For 7 crystals of space group Amm2, the table shows minimum direct gap and effective hole mass. These are results of r2SCAN calculations run in GPAW. Geometries come from an earlier relaxation with PBEsol. The column of mean atomic mass needs no calculation, only the formula. A calculated crystal is not necessarily one that can be made, and some of those here exist only on paper.

```
crystal    mean atomic mass (u)  minimum direct gap (eV)  hole mass (mₑ)
KLaHf2O6                   63.1                      4.3           1.369
KLaZr2O6                   45.6                      4.1           1.423
KLuHf2Se6                 104.5                      1.2           0.721
Al4SbAs3                   56.8                      1.2           0.251
Li2NbBiO6                  41.2                      1.0           3.380
Si5Ge3                     44.8                      0.8           0.179
Al2B2AsP3                  30.4                      0.8           0.301
```

A higher mean atomic mass tends to go with a larger minimum direct gap, though not in every case. One exception: KLuHf2Se6 has a higher mean atomic mass than KLaZr2O6, 104.5 u against 45.6 u, but a smaller minimum direct gap, 1.2 eV against 4.1 eV. The 3 crystals that contain potassium have a mean minimum direct gap of 3.2 eV. The others average 0.9 eV.